## Tantalum-doped crystals: maximum atomic spin moment and maximum gap near the Fermi level

For 10 tantalum-doped crystals, I computed the maximum atomic spin moment and maximum gap near the Fermi level with VASP at the r2SCAN level, and the results are collected in the following table.

| crystal | crystal structure | defect | max. spin moment of an atom (μB) | max. gap near the Fermi level (eV) |
|---|---|---|---|---|
| Ba2NbFeO6 | Fm-3m | Ta-doped, cell of 40 atoms | 4.12 | 1.026 |
| BiFeO3 | R3c | Ta-doped, cell of 40 atoms | 3.98 | 1.474 |
| ZnTe | wurtzite | Ta-doped, cell of 36 atoms | 1.60 | 0.696 |
| GaP | zinc blende | Ta-doped, cell of 32 atoms | 1.07 | 0.716 |
| HfW2O8 | P-3m1 | Ta-doped, cell of 33 atoms | 0.54 | 4.049 |
| CaTiGeO5 | C2/c | Ta-doped, cell of 32 atoms | 0.43 | 3.316 |
| HfTiO4 | P2_12_12 | Ta-doped, cell of 24 atoms | 0.32 | 3.053 |
| Na2MoO4 | spinel | Ta-doped, cell of 28 atoms | 0.20 | 4.448 |
| Mg3WN4 | Pmn2_1 | Ta-doped, cell of 32 atoms | 0.17 | 3.859 |
| CaWO4 | I4_1/a | Ta-doped, cell of 24 atoms | 0.14 | 4.275 |

As a tendency, the maximum gap near the Fermi level and the maximum atomic spin moment run in opposite directions: the crystals whose maximum gap near the Fermi level is larger mostly have a maximum atomic spin moment that is smaller. The tendency does not hold for Ta-doped Ba2NbFeO6 and Ta-doped ZnTe. The maximum gap near the Fermi level is 1.026 eV for Ta-doped Ba2NbFeO6 and 0.696 eV for Ta-doped ZnTe, so it is larger for Ta-doped Ba2NbFeO6, whereas the maximum atomic spin moment of Ta-doped Ba2NbFeO6 (4.12 μB) is larger than that of Ta-doped ZnTe (1.60 μB). Among these crystals, the maximum gap near the Fermi level reaches its maximum of 4.448 eV for Ta-doped Na2MoO4 and its minimum of 0.696 eV for Ta-doped ZnTe.